Computed mean nearest-neighbour distance, formation energy, density of states near the Fermi level and elastic constant C44 for crystals that contain tellurium

The table lists the mean nearest-neighbour distance, formation energy, density of states near the Fermi level and elastic constant C44 of 8 crystals that contain tellurium, calculated with optB88-vdW in CP2K 2026.2.

\begin{tabular}{lrrrrr}
\hline
crystal & structure & mean nearest-neighbour distance (Å) & formation energy (eV/atom) & DOS within 0.2 eV of the Fermi level (states/eV per atom) & C44 (GPa) \\
\hline
Hf3Te5Se & R3 & 2.81 & -1.0619 & 0.158 & 10 \\
ZrSiTe & P4/nmm & 2.81 & -0.7789 & 0.242 & 27 \\
HgPbTe2 & R-3m & 3.18 & -0.2670 & 0.370 & 13 \\
Cd4Te3S & Pm-3m & 3.01 & -0.4037 & 0.483 & 19 \\
ZrWTe2S2 & P-6m2 & 2.72 & -0.6932 & 0.602 & 11 \\
ReTe2 & P6\_3/mmc & 2.74 & 0.2379 & 0.737 & 11 \\
ReTeS & P6\_3mc & 2.53 & -0.0509 & 0.877 & 13 \\
ReTeS & R3m & 2.53 & -0.0694 & 0.925 & 16 \\
\hline
\end{tabular}

Across the table, the elastic constant C44 varies without evident dependence on the mean nearest-neighbour distance. At the top of the elastic constant C44 scale stands ZrSiTe with 27 GPa, at the bottom Hf3Te5Se with 10 GPa.